### Sulfur-doped crystals compared by change in volume per atom and substitution energy

What this table holds is the change in volume per atom and substitution energy of 21 sulfur-doped crystals. None of it is measured: every value comes from r2SCAN+rVV10 calculations run in the unnamed plane-wave code.

| crystal | crystal structure | defect | change in volume (%) | substitution energy (eV) |
|---|---|---|---|---|
| CdCuAgSnSe4 | I-4 | S-doped, cell of 40 atoms | -0.74 | -0.238 |
| GeSe2 | I-42d | S-doped, cell of 48 atoms | -0.38 | -0.232 |
| CdTe | wurtzite | S-doped, cell of 36 atoms | -1.75 | -0.456 |
| BN | wurtzite | S-doped, cell of 72 atoms | 2.18 | 9.071 |
| HfTi2N3 | P2/m | S-doped, cell of 24 atoms | 4.60 | 2.892 |
| RuO2 | Pa-3 | S-doped, cell of 48 atoms | 1.89 | 2.550 |
| Y4HfN5 | I4/m | S-doped, cell of 30 atoms | 3.06 | 0.867 |
| PbO2 | Pbcn | S-doped, cell of 24 atoms | 4.76 | 2.495 |
| CaF2 | fluorite | S-doped, cell of 48 atoms | 3.39 | 7.627 |
| BaTiO3 | Amm2 | S-doped, cell of 40 atoms | 4.09 | 4.090 |
| Cd2Si2As3P | C2 | S-doped, cell of 32 atoms | 0.66 | 0.498 |
| Si3N4 | P6_3/m | S-doped, cell of 42 atoms | 2.83 | 6.102 |
| Sc2InN3 | P-3m1 | S-doped, cell of 24 atoms | 4.25 | 1.542 |
| Ge2Sb2Te5 | P-3m1 | S-doped, cell of 36 atoms | -0.72 | -0.154 |
| InSe | R3m | S-doped, cell of 28 atoms | -0.70 | -0.173 |
| GeSe | Pnma | S-doped, cell of 32 atoms | -0.57 | -0.218 |
| ScVO4 | I4_1/amd | S-doped, cell of 36 atoms | 3.25 | 4.092 |
| MnCN2 | R-3m | S-doped, cell of 32 atoms | 2.51 | 2.903 |
| WMo2Te4Se2 | P3m1 | S-doped, cell of 63 atoms | -0.55 | -1.198 |
| GeSb2Te4 | R3m | S-doped, cell of 28 atoms | -1.25 | -0.091 |
| AlBP2 | C2/m | S-doped, cell of 48 atoms | 0.29 | 0.891 |

Looking across the table, a larger change in volume per atom tends to come with a higher substitution energy. Compare S-doped PbO2 with S-doped BN. The change in volume per atom is larger for S-doped PbO2 (4.76 % against 2.18 %), but the substitution energy of S-doped PbO2 is lower (2.495 eV against 9.071 eV).

The 4 crystals that contain tellurium have a mean change in volume per atom of -1.07 %, while the others average 2.08 %. Of all the crystals here, the change in volume per atom is largest for S-doped PbO2 (4.76 %) and smallest for S-doped CdTe (-1.75 %).

These are neutral defects, and each energy is for atoms exchanged with the pure elements.